The density of states near the Fermi level and linear thermal expansion coefficient at 300 K of 9 crystals of three elements are tabulated below. I obtained them from calculations with PBEsol, carried out in VASP.

```
crystal                DOS within 0.2 eV of the Fermi level (states/eV per atom)  linear thermal expansion at 300 K (×10⁻⁶/K)
LuPd2Pb (Heusler)                                                            0.5                                         17.4
Li2CuAs (P6_3/mmc)                                                           0.1                                         17.0
MgAgSn (half-Heusler)                                                        0.3                                         16.3
LiPd2Sn (Heusler)                                                            0.4                                         13.8
LaAgSb2 (P4/nmm)                                                             0.3                                         13.7
TiCrC2 (R-3m)                                                                0.5                                          7.6
TiAl3N4 (Pm-3m)                                                              0.2                                          7.3
Ti2RuMo (P4/mmm)                                                             0.7                                          7.0
Ga3AsN2 (I-4m2)                                                              0.1                                          5.1
```

Density of states near the Fermi level and linear thermal expansion coefficient at 300 K do not appear to be related in any obvious way here. I split the table into the 3 crystals that contain titanium and the remainder. The mean linear thermal expansion coefficient at 300 K is 7.3 ×10⁻⁶/K in the first group and 13.9 ×10⁻⁶/K in the second. LuPd2Pb has the largest linear thermal expansion coefficient at 300 K in the table, at 17.4 ×10⁻⁶/K, and Ga3AsN2 the smallest linear thermal expansion coefficient at 300 K, at 5.1 ×10⁻⁶/K.